Crystals that contain selenium and their Debye temperature, Young's modulus, Poisson's ratio and elastic constant C12

I ran 16 crystals that contain selenium through UPET 0.3.1 at the PET-OMAD-S level. The table gives their Debye temperature, Young's modulus, Poisson's ratio and elastic constant C12.

| crystal | structure | elastic Debye temperature (K) | Young's modulus (GPa) | Poisson's ratio | C12 (GPa) |
|---|---|---|---|---|---|
| MgSe | zinc blende | 208.2 | 31 | 0.385 | 40.24 |
| Hg2SeS | P-4m2 | 146.7 | 37 | 0.384 | 33.28 |
| Al2CdSe4 | spinel | 271.0 | 71 | 0.326 | 58.29 |
| BeCd3Se2S2 | P3m1 | 222.3 | 49 | 0.361 | 45.62 |
| SrWSe4 | I4_1/a | 140.3 | 25 | 0.369 | 25.64 |
| MgCd2SeS2 | P3m1 | 220.8 | 44 | 0.367 | 44.47 |
| TiZnCdSe4 | I-4 | 179.7 | 34 | 0.316 | 30.17 |
| MgZnCdSe3 | P3m1 | 216.6 | 47 | 0.351 | 40.31 |
| HgSnSe2 | P4/mmm | 181.2 | 54 | 0.357 | 59.47 |
| Ba3GeSe4 | P4/mmm | 211.7 | 54 | 0.282 | 42.93 |
| Zn3Be3Se5S | P3m1 | 350.4 | 96 | 0.275 | 48.24 |
| HgSe | wurtzite | 137.3 | 35 | 0.382 | 44.59 |
| MgSnTeSe | R3m | 231.4 | 61 | 0.285 | 30.60 |
| Cd7Se2S5 | I-4m2 | 199.3 | 43 | 0.375 | 36.73 |
| GeSe | R3m | 252.9 | 65 | 0.232 | 27.07 |
| La2ZnNiSe6 | R-3 | 198.1 | 50 | 0.377 | 64.48 |

GeSe has the lowest Poisson's ratio here, 0.232. At the other end is MgSe, with 0.385. Crystals with a higher Poisson's ratio mostly have a lower Young's modulus. It's a tendency, not a rule.

Compare La2ZnNiSe6 with TiZnCdSe4. La2ZnNiSe6 has a higher Poisson's ratio (0.377 against 0.316). Its Young's modulus, though, is higher: 50 GPa against 34 GPa. I split the table. The 3 crystals that contain mercury average 0.374 in Poisson's ratio. The remaining ones average 0.331.